Here we look at 8 crystals of space group Ccce. Their density, lattice parameter b and lattice parameter c were calculated with MACE-MPA-0 in MACE 0.3.16 and are given in the table.

| crystal | density (g/cm³) | b (Å) | c (Å) |
|---|---|---|---|
| AuGe4 | 8.2 | 11.3850 | 5.81 |
| PtSn4 | 9.1 | 11.7342 | 6.43 |
| PdSn4 | 7.8 | 11.7446 | 6.42 |
| NiSn4 | 7.6 | 11.7912 | 6.26 |
| In4Ni | 7.4 | 11.9264 | 6.23 |
| CuSb4 | 7.2 | 12.3162 | 6.47 |
| AuPb4 | 11.3 | 12.4613 | 6.89 |
| InAg4 | 8.5 | 14.6733 | 4.99 |

The density spans from 7.2 g/cm³ for CuSb4 to 11.3 g/cm³ for AuPb4. In this table the lattice parameter c and the density are not related in any clear way. PtSn4 (6.43 Å) and CuSb4 (6.47 Å) match closely in lattice parameter c. In density they are clearly apart, with 9.1 g/cm³ and 7.2 g/cm³. The series NiSn4 7.6 g/cm³, PdSn4 7.8 g/cm³, PtSn4 9.1 g/cm³ swaps one element for the next one down its group, and each step raises the density.